For 6 crystals of space group I-42d, we calculated the elastic constant C13 and phonon-limited electron mobility at 300 K with r2SCAN, using VASP 6.6.1, and gathered the results in the table. The mobility also draws on other calculations: HSE06 bands from VASP, and GGA electron–phonon couplings from Quantum ESPRESSO. The mean atomic mass is not a calculated result. It follows directly from each crystal's formula.

```
crystal	C13 (GPa)	electron mobility at 300 K (cm²/(V s))	mean atomic mass (u)
SiTe2	16.56	74.2	94.4
AlInAs2	50.67	3645.7	72.9
SnS2	18.26	86.4	60.9
CdGeN2	137.97	857.9	53.3
GeS2	25.19	15.9	45.6
SiS2	29.67	131.3	30.7
```

- Look down the table and a trend appears: crystals whose phonon-limited electron mobility at 300 K is higher usually have an elastic constant C13 that is higher.
- The trend does not hold for SiTe2 and GeS2. With 74.2 cm²/(V s) against 15.9 cm²/(V s), SiTe2 is the one whose phonon-limited electron mobility at 300 K is higher, but its elastic constant C13 is lower (16.56 GPa against 25.19 GPa).
- Of all the crystals here, CdGeN2 has the highest elastic constant C13 (137.97 GPa) and SiTe2 the lowest (16.56 GPa).